For 7 crystals that contain silicon, the density and volume per atom given here were computed with PET-OMat-S, using UPET 0.3.1. The mean atomic mass needs no calculation of this kind, since it is fixed by the formula of each crystal.

| crystal | structure | density (g/cm³) | mean atomic mass (u) | volume per atom (Å³) |
|---|---|---|---|---|
| SiGeSn | P3m1 | 4.6 | 73 | 26.585 |
| HfTiSi2Ge2 | F222 | 7.3 | 71 | 16.213 |
| SiGe3 | P-6m2 | 4.5 | 61 | 22.898 |
| Ag6MoSiO8 | R3 | 5.9 | 56 | 15.896 |
| Co2PdRuSi8 | Pmmm | 5.4 | 46 | 14.207 |
| Si6GeSn | Amm2 | 3.3 | 45 | 22.438 |
| Ti2NbMoSi8 | C222 | 5.0 | 42 | 14.149 |

As a rule, though with exceptions, a crystal whose volume per atom is larger also has a higher mean atomic mass. Compare Si6GeSn with Ag6MoSiO8. The former has the larger volume per atom, 22.438 Å³ against 15.896 Å³, but its mean atomic mass is lower, 45 u against 56 u. A near match in volume per atom (16.213 Å³ for HfTiSi2Ge2, 15.896 Å³ for Ag6MoSiO8) does not carry over to the mean atomic mass, which is 71 u for HfTiSi2Ge2 and 56 u for Ag6MoSiO8. Calculations of this kind do not show whether all of these crystals can actually be made, and some of them exist only on paper.